The distance to the site's neighbours and change in volume per atom of 12 copper-doped crystals are listed in the table below. All values were calculated at the PBEsol level with the unnamed plane-wave code.

```
crystal    crystal structure                      defect  mean distance to neighbours (Å)  change in volume (%)
CdAg2SiS4             Pmn2_1  Cu-doped, cell of 32 atoms                            2.293                  -2.6
Sb                      R-3m  Cu-doped, cell of 32 atoms                            2.826                  -2.6
MnAlFeAu               F-43m  Cu-doped, cell of 32 atoms                            2.500                  -1.5
In2CoAu2                P3m1  Cu-doped, cell of 30 atoms                            2.784                  -1.3
Ge                  P6_3/mmc  Cu-doped, cell of 32 atoms                            2.319                  -1.2
MgMoO4                  C2/m  Cu-doped, cell of 24 atoms                            2.079                  -1.1
Ta3Au                  Pm-3n  Cu-doped, cell of 32 atoms                            2.819                  -0.7
Mg2VO4                spinel  Cu-doped, cell of 28 atoms                            2.133                  -0.1
Mg4Pd3                   R-3  Cu-doped, cell of 28 atoms                            2.941                  -0.1
Al3Ni2                 P-3m1  Cu-doped, cell of 45 atoms                            2.560                   0.4
Co2Si                   Pnma  Cu-doped, cell of 24 atoms                            2.515                   0.9
NiB                     Cmcm  Cu-doped, cell of 24 atoms                            2.187                   0.9
```

For the crystals in the table, the change in volume per atom gives no clear indication of the distance to the site's neighbours.